Surface energy and band gap across a set of films with (010) faces that contain sulfur

This section looks at 13 films with (010) faces that contain sulfur. For each of them, the surface energy and band gap were calculated with PBEsol, using VASP.

| crystal | crystal structure | film | surface energy (J/m²) | band gap (eV) |
|---|---|---|---|---|
| Zn3CdS4(010) | Amm2 | 14.0 Å | 1.38 | 0.00 |
| Ta2S5(010) | Pmmn | 14.6 Å | 0.58 | 0.00 |
| Zn2SeS(010) | Cm | 5.8 Å | 0.49 | 2.10 |
| NaBS2(010) | P2_1/c | 8.2 Å | 0.42 | 2.14 |
| AgBi2S3Cl(010) | P2_1/m | 7.9 Å | 0.40 | 0.96 |
| GaInTeS2(010) | Imm2 | 15.0 Å | 0.40 | 1.80 |
| BiSbTe2S(010) | Cm | 8.4 Å | 0.39 | 0.50 |
| NbVS4(010) | Cmmm | 16.6 Å | 0.36 | 0.00 |
| PbSO3(010) | P2_1/m | 10.6 Å | 0.36 | 3.10 |
| Li2Ga2Se3S(010) | Cm | 9.8 Å | 0.22 | 1.03 |
| AlGaS3(010) | C2/m | 7.2 Å | 0.20 | 1.08 |
| Hg4TeSeS2(010) | Cm | 6.5 Å | 0.20 | 0.78 |
| GePbSeS(010) | Pmn2_1 | 11.5 Å | 0.15 | 0.62 |

In this table, there is no clear relation between the surface energy and the band gap.